## Crystals that contain indium: mean nearest-neighbour distance and minimum direct gap

The mean nearest-neighbour distance and minimum direct gap of 12 crystals that contain indium were computed with r2SCAN in GPAW. The table collects the results. The calculations say nothing about whether each of these crystals can be made. Some are known only on paper.

| crystal | structure | mean nearest-neighbour distance (Å) | minimum direct gap (eV) |
|---|---|---|---|
| InB3N4 | P-43m | 1.71 | 3.895 |
| Li2InRhO4 | P-3m1 | 1.87 | 0.759 |
| InF3 | P-3m1 | 2.15 | 4.648 |
| KInP2S7 | C2 | 2.21 | 2.529 |
| YScInN3 | Imm2 | 2.30 | 1.987 |
| AlGaInP3 | P3m1 | 2.39 | 1.517 |
| GaIn2P3 | P3m1 | 2.46 | 0.935 |
| AlIn3As4 | P-43m | 2.54 | 0.711 |
| InTlS2 | P6_3/mmc | 2.79 | 1.702 |
| AgInTe2 | P-4m2 | 2.79 | 0.248 |
| In4TeSe2S | Fmm2 | 2.79 | 0.149 |
| In2TeS | Ima2 | 2.81 | 0.164 |

- Of all entries, InF3 has the largest minimum direct gap (4.648 eV). In4TeSe2S has the smallest (0.149 eV).
- Where the minimum direct gap is larger, the mean nearest-neighbour distance is usually smaller.
- For YScInN3 and Li2InRhO4 the order is not as expected. YScInN3 has a larger minimum direct gap (1.987 eV against 0.759 eV) and a larger mean nearest-neighbour distance (2.30 Å against 1.87 Å).
- A second deviation occurs for InTlS2 and GaIn2P3. Although the minimum direct gap of InTlS2 is larger (1.702 eV against 0.935 eV), its mean nearest-neighbour distance is larger (2.79 Å against 2.46 Å).